# Calculated electron affinity and minimum direct gap of films with (110) faces

Given: the electron affinity and minimum direct gap of 8 films with (110) faces, as calculated with PBE+D3 in SIESTA.

```
crystal        crystal structure                    film  electron affinity (eV)  minimum direct gap (eV)
AlN(110)             zinc blende                   4.6 Å                   3.592                    2.047
ZnSe(110)            zinc blende                  11.9 Å                   3.980                    1.865
CdO(110)             zinc blende                   3.6 Å                   4.570                    1.176
Zn5Se3O2(110)                  –  10 Å, O at the surface                   4.455                    0.553
CdS(110)             zinc blende                   6.2 Å                   3.792                    1.917
Zn5Se3S2(110)                  –  10 Å, S at the surface                   3.777                    1.945
H4BrN(110)                 P-43m                  11.2 Å                   1.499                    4.013
InSb(110)            zinc blende                  11.7 Å                   3.786                    0.606
```

H4BrN(110) has the largest minimum direct gap in the table, 4.013 eV. Zn5Se3O2(110) has the smallest minimum direct gap, 0.553 eV. Crystals with a larger electron affinity mostly have a smaller minimum direct gap. Compare ZnSe(110) and InSb(110): ZnSe(110) has the larger electron affinity (3.980 eV, 3.786 eV), but the larger minimum direct gap (1.865 eV, 0.606 eV).